Crystals of space group P4/mmm that contain oxygen: calculated band gap, formation energy and minimum optical phonon frequency

Using VASP with PBEsol, band gap, formation energy and minimum optical phonon frequency were calculated for 17 crystals of space group P4/mmm that contain oxygen. The table gives the results.

```json
[
  {"crystal": "Y2Sc2O", "band gap (eV)": 0.000, "formation energy (eV/atom)": -1.2121, "min. optical phonon at Γ (cm⁻¹)": 129},
  {"crystal": "VPbNO2", "band gap (eV)": 0.000, "formation energy (eV/atom)": -1.2741, "min. optical phonon at Γ (cm⁻¹)": -484},
  {"crystal": "Li2NbSbO6", "band gap (eV)": 1.174, "formation energy (eV/atom)": -2.0301, "min. optical phonon at Γ (cm⁻¹)": -224},
  {"crystal": "NbAlPb2O6", "band gap (eV)": 0.810, "formation energy (eV/atom)": -2.2482, "min. optical phonon at Γ (cm⁻¹)": -90},
  {"crystal": "HfGeO4", "band gap (eV)": 0.000, "formation energy (eV/atom)": -2.2847, "min. optical phonon at Γ (cm⁻¹)": -552},
  {"crystal": "ScNbPb2O6", "band gap (eV)": 1.376, "formation energy (eV/atom)": -2.3545, "min. optical phonon at Γ (cm⁻¹)": -197},
  {"crystal": "Sr2NbPbO6", "band gap (eV)": 0.000, "formation energy (eV/atom)": -2.3639, "min. optical phonon at Γ (cm⁻¹)": -198},
  {"crystal": "HfSnO4", "band gap (eV)": 0.783, "formation energy (eV/atom)": -2.5500, "min. optical phonon at Γ (cm⁻¹)": -360},
  {"crystal": "CsLiTa2O6", "band gap (eV)": 1.944, "formation energy (eV/atom)": -2.5635, "min. optical phonon at Γ (cm⁻¹)": -210},
  {"crystal": "HfAl2PbO6", "band gap (eV)": 2.179, "formation energy (eV/atom)": -2.6168, "min. optical phonon at Γ (cm⁻¹)": -221},
  {"crystal": "K3TaNb2O9", "band gap (eV)": 1.538, "formation energy (eV/atom)": -2.6810, "min. optical phonon at Γ (cm⁻¹)": -179},
  {"crystal": "Sr2NbGaO6", "band gap (eV)": 0.756, "formation energy (eV/atom)": -2.7936, "min. optical phonon at Γ (cm⁻¹)": -51},
  {"crystal": "BaZr2PbO6", "band gap (eV)": 3.303, "formation energy (eV/atom)": -2.9745, "min. optical phonon at Γ (cm⁻¹)": -95},
  {"crystal": "KScHf2O6", "band gap (eV)": 1.795, "formation energy (eV/atom)": -3.0723, "min. optical phonon at Γ (cm⁻¹)": -273},
  {"crystal": "HfTiO4", "band gap (eV)": 1.363, "formation energy (eV/atom)": -3.2337, "min. optical phonon at Γ (cm⁻¹)": -306},
  {"crystal": "SrCaHf2O6", "band gap (eV)": 3.658, "formation energy (eV/atom)": -3.4113, "min. optical phonon at Γ (cm⁻¹)": -139},
  {"crystal": "ZrHfO4", "band gap (eV)": 3.334, "formation energy (eV/atom)": -3.5699, "min. optical phonon at Γ (cm⁻¹)": -208}
]
```

Between HfGeO4 (-552 cm⁻¹) and Y2Sc2O (129 cm⁻¹) lies the whole spread of minimum optical phonon frequency in this table. Plotted against each other, band gap and minimum optical phonon frequency show no clear pattern for these crystals. Phonon table: frequencies listed as negative are imaginary. An imaginary frequency shows that this form of the structure is not stable. Not all of these crystals are known to be makeable. The calculations do not tell, and some exist only on paper.